### Survey of films with (100) faces: mean nearest-neighbour distance, band gap and electron affinity

For 6 films with (100) faces, the mean nearest-neighbour distance, band gap and electron affinity were calculated with PBE, using the unnamed code. The table collects the results.

```
crystal         crystal structure    film  mean nearest-neighbour distance (Å)  band gap (eV)  electron affinity (eV)
SiO2(100)                  rutile  12.7 Å                               1.7532            4.6                    3.93
Al2O3(100)                   Pbcn   7.1 Å                               1.8316            4.0                    2.12
Sr2ZrHfO6(100)               I4/m  11.6 Å                               2.1322            3.9                    2.07
NbAlO4(100)                  C2/m  17.5 Å                               1.8714            3.2                    4.38
SrTiO3(100)                I4/mcm   5.6 Å                               1.9729            3.1                    2.34
Nb2S5(100)                     C2   7.8 Å                               2.2806            1.0                    5.32
```

Of all entries, SiO2(100) shows the largest band gap and Nb2S5(100) the smallest band gap. Crystals with a larger mean nearest-neighbour distance mostly have a smaller band gap. Compare Sr2ZrHfO6(100) with NbAlO4(100): a larger mean nearest-neighbour distance for Sr2ZrHfO6(100) (2.1322 Å against 1.8714 Å) comes with a larger band gap (3.9 eV against 3.2 eV).